Table of densities of states near the Fermi level for crystals of space group P2_1/m

This table gives densities of states near the Fermi level for 8 crystals of space group P2_1/m. The values are not measured. They were calculated with LDA, using SIESTA 5.4.2. The crystal structures were relaxed beforehand with a different method, PBEsol. Unlike the other columns, the mean atomic mass is fixed by the formula and needs no calculation.

| crystal | mean atomic mass (u) | DOS within 0.2 eV of the Fermi level (states/eV per atom) |
|---|---|---|
| Al2CuAu | 79 | 0.23 |
| PtIrSi2 | 111 | 0.13 |
| PtIrSiGe | 122 | 0.16 |
| PdPtGe2 | 112 | 0.26 |
| HfNiSiGe | 84 | 0.47 |
| TiPd | 77 | 1.08 |
| Pd2SiGe | 78 | 0.28 |
| CoRuB2 | 45 | 0.87 |

The table shows a tendency for the density of states near the Fermi level to decrease as the mean atomic mass increases. Some crystals do not fit this tendency. The tendency does not hold for PtIrSiGe and PtIrSi2. For PtIrSiGe, the mean atomic mass is 122 u and the density of states near the Fermi level is 0.16 states/eV per atom. For PtIrSi2, they are 111 u and 0.13 states/eV per atom. So PtIrSiGe has the higher mean atomic mass but the higher density of states near the Fermi level. TiPd and Pd2SiGe have nearly the same mean atomic mass (77 u and 78 u), but clearly different densities of states near the Fermi level (1.08 states/eV per atom and 0.28 states/eV per atom).